### Crystals of space group C2/m that contain germanium compared by mean nearest-neighbour distance and density

UPET 0.3.1 calculations with PET-OMAD-S gave the mean nearest-neighbour distance and density of the 16 crystals of space group C2/m that contain germanium in the table. The mean atomic mass is not a calculated result but follows from the formula.

| crystal | mean nearest-neighbour distance (Å) | density (g/cm³) | mean atomic mass (u) |
|---|---|---|---|
| GeSnTe2 | 3.008 | 6.571 | 111.6 |
| Ge3SnTe2Se2 | 2.861 | 6.285 | 93.7 |
| W3Si4Ge2 | 2.598 | 10.750 | 89.9 |
| Ge2Sn | 2.519 | 5.511 | 88.0 |
| Ge3Sn2Se5 | 2.797 | 6.042 | 85.0 |
| Ge3Sn | 2.504 | 5.444 | 84.1 |
| SiGe7 | 2.421 | 4.977 | 67.1 |
| GeSn3Se2S6 | 2.515 | 4.750 | 64.9 |
| Ge4C | 2.101 | 5.632 | 60.5 |
| Ge3SnC4 | 1.792 | 6.034 | 48.1 |
| Si3Ge2 | 2.368 | 3.631 | 45.9 |
| Y2Ge2O7 | 1.842 | 4.694 | 39.6 |
| Si3Ge | 2.361 | 3.160 | 39.2 |
| Y2SiGeO7 | 1.788 | 4.376 | 35.5 |
| SiGe3O8 | 1.826 | 5.745 | 31.2 |
| Si3GeO8 | 1.778 | 4.788 | 23.7 |

A higher mean atomic mass generally goes with a larger mean nearest-neighbour distance here, though not in every case. The tendency fails for Ge3SnC4 compared with Si3Ge. Its mean atomic mass is higher (48.1 u against 39.2 u), but its mean nearest-neighbour distance is smaller (1.792 Å against 2.361 Å). The same deviation occurs for Ge4C and Si3Ge2. With 60.5 u against 45.9 u, Ge4C has the higher mean atomic mass, yet its mean nearest-neighbour distance of 2.101 Å is smaller than the 2.368 Å of Si3Ge2. Y2Ge2O7 and Si3Ge have nearly the same mean atomic mass (39.6 u and 39.2 u) but clearly different mean nearest-neighbour distances (1.842 Å and 2.361 Å).

Such calculations cannot tell whether all of these crystals can be prepared. Some of them are known only on paper.